Calculations with LDA in SIESTA supply the band gap, shear modulus and bulk modulus of 6 crystals that contain silicon, which the following table sets side by side.

| crystal | band gap (eV) | shear modulus (GPa) | bulk modulus (GPa) |
|---|---|---|---|
| SiSn (P3m1) | 0.0 | 37.2 | 64.15 |
| Si5Sn (P3m1) | 0.0 | 45.8 | 81.29 |
| CoSiGe (P4/nmm) | 0.0 | 52.9 | 163.26 |
| Si3N4 (P6_3/m) | 4.1 | 120.4 | 246.24 |
| SnSiO4 (Cmmm) | 2.0 | 123.9 | 247.61 |
| SiC (R-3m) | 0.4 | 165.9 | 204.91 |

Where the band gap is larger, the bulk modulus tends to be higher too. Compare Si3N4 with SnSiO4. The band gap is larger for Si3N4, 4.1 eV against 2.0 eV, and still the bulk modulus of Si3N4 is lower: 246.24 GPa against 247.61 GPa.